Table of minimum direct gap and transverse speed of sound for crystals that contain potassium

For 14 crystals that contain potassium, the minimum direct gap and transverse speed of sound were calculated with PBE using the unnamed plane-wave code. The results are given in the table below.

```
crystal            minimum direct gap (eV)  transverse speed of sound (km/s)
KLaTi2O6 (Fm-3m)                       1.8                              4.55
KLaZr2O6 (Fm-3m)                       2.5                              4.03
KLaSn2O6 (Fm-3m)                       1.1                              3.75
KLaHf2O6 (Fm-3m)                       2.6                              3.55
KSn2BiO6 (Fm-3m)                       1.2                              3.37
KSbO3 (R-3)                            2.8                              2.70
KNbO3 (R3m)                            3.4                              2.62
KBiO2 (R-3m)                           1.7                              2.39
K2NaAlAs2 (Ibam)                       1.2                              2.29
K2MgSnF6 (C2/m)                        3.1                              2.27
KBiS2 (R-3m)                           1.8                              2.22
KBa4P3O (I4/mcm)                       1.3                              2.06
K3SI (R3)                              1.8                              1.57
K2Au2GeSe4 (Fddd)                      1.3                              1.12
```

Within this table, the minimum direct gap could not be predicted from the transverse speed of sound. The transverse speed of sound fell steadily down the group, as shown by the series KLaTi2O6 4.55 km/s, KLaZr2O6 4.03 km/s, KLaHf2O6 3.55 km/s. For the 4 crystals that contain lanthanum, the transverse speed of sound averaged 3.97 km/s. The other crystals averaged 2.26 km/s. The highest transverse speed of sound in the set belonged to KLaTi2O6, at 4.55 km/s, while K2Au2GeSe4 had the lowest transverse speed of sound, at 1.12 km/s.